Table of density, effective hole mass and mean nearest-neighbour distance for crystals of space group Cm that contain sulfur

Listed below are the density, effective hole mass and mean nearest-neighbour distance of 11 crystals of space group Cm that contain sulfur. The numbers come from calculations with PBEsol as the method and GPAW as the code. The mean atomic mass is given for reference and is obtained from the formula alone.

```
crystal        density (g/cm³)  mean atomic mass (u)  hole mass (mₑ)  mean nearest-neighbour distance (Å)
NaLi3S6                  2.065                  23.6           1.463                               2.3045
Zn3Cd3SeS5               4.787                  64.4           0.325                               2.3802
AlGaIn2S6                3.951                  51.9           0.919                               2.3897
Hf2Pt2SeS7               7.062                  87.5           0.501                               2.4267
Zn3Cd3TeSe3S2            5.377                  80.2           0.232                               2.4594
Zn3Cd3Te2Se3S            5.576                  88.1           0.204                               2.4840
Cd4Se3S                  5.499                  89.8           0.193                               2.5765
CsK3SeS5                 2.905                  48.9           2.189                               2.5847
Na4Se5S                  3.677                  51.9           0.406                               2.6065
Ge5Te3S2                 5.773                  81.0           0.073                               2.6348
CaMnSeS                  4.158                  51.5           0.496                               2.6647
```

As a rule, where the mean atomic mass is higher, the effective hole mass is smaller. The tendency does not hold for Hf2Pt2SeS7 compared with Zn3Cd3SeS5. With 87.5 u its mean atomic mass is higher than the 64.4 u of Zn3Cd3SeS5, while its effective hole mass of 0.501 mₑ is larger than 0.325 mₑ. Of all crystals in the table, CsK3SeS5 has the largest effective hole mass, at 2.189 mₑ, and Ge5Te3S2 the smallest, at 0.073 mₑ.